Calculated longitudinal speed of sound, volume per atom and Poisson's ratio across crystals of three elements

The table below lists the longitudinal speed of sound, volume per atom and Poisson's ratio of 17 crystals of three elements, all calculated with HSE06 in the unnamed plane-wave code.

| crystal | structure | longitudinal speed of sound (km/s) | volume per atom (Å³) | Poisson's ratio |
|---|---|---|---|---|
| CaHgO2 | R-3m | 3.923 | 17.47 | 0.371 |
| Ti2NiW | P4/mmm | 5.218 | 14.68 | 0.353 |
| InIrO4 | I4_1md | 5.965 | 11.63 | 0.351 |
| MgCdS2 | P-4m2 | 4.969 | 24.04 | 0.350 |
| PdPtSi2 | Pmn2_1 | 5.356 | 14.77 | 0.311 |
| ZnSnO3 | R3c | 6.726 | 11.22 | 0.308 |
| NbW4Mo | C2/m | 5.500 | 16.01 | 0.298 |
| CdPb5S6 | C2/m | 3.526 | 25.60 | 0.284 |
| La3InO | Pm-3m | 4.285 | 26.17 | 0.249 |
| Ta6As5P | P-62m | 5.436 | 16.92 | 0.240 |
| Nb2NiSi2 | Immm | 7.541 | 14.01 | 0.239 |
| VMo3N4 | P-3m1 | 9.179 | 9.45 | 0.227 |
| CaSiO3 | cubic perovskite | 10.517 | 9.08 | 0.217 |
| NbAl5Co4 | P4/mmm | 7.628 | 12.14 | 0.216 |
| Ti3VC4 | I4/mmm | 10.644 | 9.60 | 0.195 |
| MgSc3O | Pm-3m | 7.544 | 17.93 | 0.193 |
| W2Si3Ge | Amm2 | 6.883 | 13.75 | 0.160 |

The table spans Poisson's ratio values from 0.160 for W2Si3Ge up to 0.371 for CaHgO2. On the whole, Poisson's ratio and longitudinal speed of sound pull in opposite directions here: where the Poisson's ratio is higher, the longitudinal speed of sound is usually lower. Exceptions exist. Take InIrO4: its Poisson's ratio, 0.351, is higher than that of La3InO, 0.249. Yet its longitudinal speed of sound, 5.965 km/s, is higher than that of La3InO, 4.285 km/s. A further exception is Ti2NiW compared with CdPb5S6. Its Poisson's ratio is higher, 0.353 against 0.284, but its longitudinal speed of sound of 5.218 km/s is higher than the 3.526 km/s of CdPb5S6.